Here we collect the density of states near the Fermi level and maximum atomic spin moment of 10 crystals of space group P-6m2. Every value was calculated with r2SCAN, using GPAW. The structures used here come from an earlier relaxation with PBE.

```
crystal,DOS within 0.2 eV of the Fermi level (states/eV per atom),max. spin moment of an atom (μB)
TaCo6W,0.39,0.762
Co6WMo,0.65,0.804
Ni3Pd,1.75,0.917
NiCuIr2,0.91,1.036
Co2CuRu,0.92,1.787
CoBC,0.44,1.800
ScCo4Si,0.66,1.813
Co2NiCu,0.92,1.970
Fe3Pd,1.04,2.990
Mn2PI,0.48,3.912
```

No crystal here goes above the maximum atomic spin moment of Mn2PI, which is 3.912 μB, or below that of TaCo6W, which is 0.762 μB. Sorting by density of states near the Fermi level leaves the maximum atomic spin moment scattered without a clear pattern.